The table below lists the electron–phonon coupling constant and density of states near the Fermi level of 8 crystals of space group Amm2 that contain germanium, as they were calculated with r2SCAN in the unnamed code.

```json
[
  {"crystal": "Mo2Si3Ge", "electron–phonon coupling λ": 0.09, "DOS within 0.2 eV of the Fermi level (states/eV per atom)": 0.074},
  {"crystal": "W2Si3Ge", "electron–phonon coupling λ": 0.09, "DOS within 0.2 eV of the Fermi level (states/eV per atom)": 0.082},
  {"crystal": "WMoSi2Ge2", "electron–phonon coupling λ": 0.12, "DOS within 0.2 eV of the Fermi level (states/eV per atom)": 0.095},
  {"crystal": "TaWSi2Ge2", "electron–phonon coupling λ": 0.25, "DOS within 0.2 eV of the Fermi level (states/eV per atom)": 0.232},
  {"crystal": "Ta2Si3Ge", "electron–phonon coupling λ": 0.29, "DOS within 0.2 eV of the Fermi level (states/eV per atom)": 0.265},
  {"crystal": "VWSi2Ge2", "electron–phonon coupling λ": 0.21, "DOS within 0.2 eV of the Fermi level (states/eV per atom)": 0.325},
  {"crystal": "V2Si3Ge", "electron–phonon coupling λ": 0.26, "DOS within 0.2 eV of the Fermi level (states/eV per atom)": 0.397},
  {"crystal": "La2SiGe", "electron–phonon coupling λ": 0.50, "DOS within 0.2 eV of the Fermi level (states/eV per atom)": 0.820}
]
```

The highest density of states near the Fermi level in the table was that of La2SiGe, 0.820 states/eV per atom, and the lowest was that of Mo2Si3Ge, 0.074 states/eV per atom. The density of states near the Fermi level and the electron–phonon coupling constant went largely together: a higher density of states near the Fermi level usually came with a larger electron–phonon coupling constant. This did not hold for VWSi2Ge2 and TaWSi2Ge2. The density of states near the Fermi level of VWSi2Ge2 was higher (0.325 states/eV per atom against 0.232 states/eV per atom), while its electron–phonon coupling constant was smaller (0.21 against 0.25).